Crystals that contain magnesium: band gap, density and mean nearest-neighbour distance

The rows hold 12 crystals that contain magnesium. Their band gap, density and mean nearest-neighbour distance are calculated values, obtained with r2SCAN in VASP. Unlike the other values, mean atomic mass is taken directly from the formula.

```
crystal         structure  band gap (eV)  density (g/cm³)  mean nearest-neighbour distance (Å)  mean atomic mass (u)
MgGeP2               P3m1           0.00            2.935                                2.337                  39.7
LaYMgO4              I4mm           3.25            5.885                                2.072                  45.2
Mg2SnP2             P-4m2           0.00            3.615                                2.678                  45.9
Mg3Sn2As2O2        I4/mmm           0.00            5.101                                2.440                  54.7
MgCd2S3            Cmc2_1           2.30            3.908                                2.478                  57.6
MgZnSe2             P-4m2           2.44            4.209                                2.493                  61.9
Mg4Te3Se            I-42m           2.87            3.665                                2.671                  69.9
MgCd4HgSe4S2           Cm           1.14            5.326                                2.569                  87.9
MgSnSb2               R3m           0.00            4.613                                2.792                  96.6
MgCdTe2             I-42d           2.10            4.717                                2.807                  98.0
Mg2ZnCdHg2Te6      Pmn2_1           1.05            5.727                                2.763                 116.1
MgHg3          Cu3Au type           0.00           11.576                                3.167                 156.5
```

Crystals with a larger mean nearest-neighbour distance tend to have a higher mean atomic mass. Mg2SnP2 and MgZnSe2 go against this. Mg2SnP2 has the larger mean nearest-neighbour distance (2.678 Å against 2.493 Å) but the lower mean atomic mass (45.9 u against 61.9 u). The mean nearest-neighbour distance ranges from 2.072 Å for LaYMgO4 to 3.167 Å for MgHg3.